## Results for crystals of space group P4/mmm that contain iodine, minimum optical phonon frequency and mean nearest-neighbour distance

For 7 crystals of space group P4/mmm that contain iodine, minimum optical phonon frequency and mean nearest-neighbour distance were computed with PET-OMat-S+D3(BJ), using UPET 0.3.1, and are collected below.

\begin{tabular}{lrr}
\hline
crystal & min. optical phonon at Γ (cm⁻¹) & mean nearest-neighbour distance (Å) \\
\hline
Na3HI2 & -149 & 2.63 \\
CsRbGe2I6 & -94 & 3.19 \\
K3HI2 & -83 & 3.09 \\
Cs3HI2 & -52 & 3.48 \\
Rb3HI2 & -44 & 3.28 \\
RbKIBr & 26 & 3.47 \\
Rb2ICl & 44 & 3.56 \\
\hline
\end{tabular}

There is a general tendency for a larger mean nearest-neighbour distance to come with a higher minimum optical phonon frequency. An exception is CsRbGe2I6 against K3HI2. Its mean nearest-neighbour distance is larger (3.19 Å against 3.09 Å), yet its minimum optical phonon frequency is lower (−94 cm⁻¹ against −83 cm⁻¹).

Where the table lists a negative phonon frequency, read it as imaginary. Such a mode means that this form of the structure is not stable.